This table holds calculated elastic constant C12 and Young's modulus of 6 crystals of three elements. Method: SOGGA, program: VASP.

| crystal | C12 (GPa) | Young's modulus (GPa) |
|---|---|---|
| Ti2Co3Ir3 (R-3m) | 184.8 | 389.96 |
| LaScO3 (P-6m2) | 104.9 | 102.73 |
| LaLuO3 (P-6m2) | 94.7 | 106.27 |
| GaAgSe2 (I-42d) | 56.5 | 48.16 |
| InAgSe2 (I-42d) | 50.8 | 38.61 |
| AgInTe2 (I-42d) | 40.3 | 39.19 |

A higher Young's modulus is mostly found in crystals whose elastic constant C12 is higher. Compare LaScO3 and LaLuO3: the elastic constant C12 is higher for LaScO3 (104.9 GPa, against 94.7 GPa), but the Young's modulus is lower (102.73 GPa, against 106.27 GPa). The elastic constant C12 is highest for Ti2Co3Ir3, at 184.8 GPa, and lowest for AgInTe2, at 40.3 GPa. 3 crystals here contain silver. Their elastic constant C12 averages 49.2 GPa, against 128.1 GPa for the others.